## Table of densities of states near the Fermi level for crystals of space group P6_3/mmc

Calculations with LDA in CP2K give the densities of states near the Fermi level of the 10 crystals of space group P6_3/mmc shown in the table. Before the calculations, each structure was relaxed using PBE. The mean atomic mass follows from the formula alone and is not computed.

| crystal | mean atomic mass (u) | DOS within 0.2 eV of the Fermi level (states/eV per atom) |
|---|---|---|
| VMoN2 | 43.7 | 0.301 |
| LaNiSnH2 | 63.7 | 0.368 |
| VN | 32.5 | 0.385 |
| MoN | 55.0 | 0.399 |
| Ti2AlN | 34.2 | 0.470 |
| Mo2AlC | 57.7 | 0.510 |
| V2AlC | 35.2 | 0.574 |
| MnNiGe | 62.1 | 0.726 |
| Sc2Al | 39.0 | 1.266 |
| V3Ga | 55.6 | 1.795 |

The density of states near the Fermi level is highest for V3Ga and lowest for VMoN2, at 1.795 states/eV per atom and 0.301 states/eV per atom respectively. No clear trend connects the density of states near the Fermi level with the mean atomic mass for these crystals.